Band gaps for a set of crystals that contain oxygen

Listed below are 10 crystals that contain oxygen with their band gaps. These are calculated values, obtained with WC in FLEUR MaX-R8.1. All structures had first been relaxed with PBEsol, and the calculations were made on those. The column for mean atomic mass requires no calculation, since it follows from the formula.

```
crystal     structure  band gap (eV)  mean atomic mass (u)
Ba2TaSnO6       Fm-3m           0.00                 67.03
NbO             Pm-3m           0.00                 54.45
YBi2ClO4       P4/mmm           1.31                 75.79
Ba3ZrTi2O9      P-3m1           2.15                 49.53
HfTiO4         I4_1/a           3.22                 48.39
Mg2GeO4        spinel           3.24                 26.46
La2YScO6         Amm2           3.29                 50.77
ZrHf3O8         P-4m2           4.31                 62.89
SiO2         P4_2/mnm           5.33                 20.03
Al2O3             R-3           5.82                 20.39
```

The band gap and the mean atomic mass tend to move in opposite directions: crystals with a larger band gap mostly show a lower mean atomic mass. This does not hold for ZrHf3O8 and Ba3ZrTi2O9. The band gap of ZrHf3O8 is larger, at 4.31 eV against 2.15 eV, but its mean atomic mass is higher, at 62.89 u against 49.53 u. Likewise, La2YScO6 has a larger band gap than HfTiO4, at 3.29 eV against 3.22 eV, but a higher mean atomic mass, at 50.77 u against 48.39 u. For Mg2GeO4 and La2YScO6, the band gap hardly differs (3.24 eV against 3.29 eV), while the mean atomic mass differs clearly (26.46 u against 50.77 u). Band gaps calculated with WC are usually smaller than measured ones.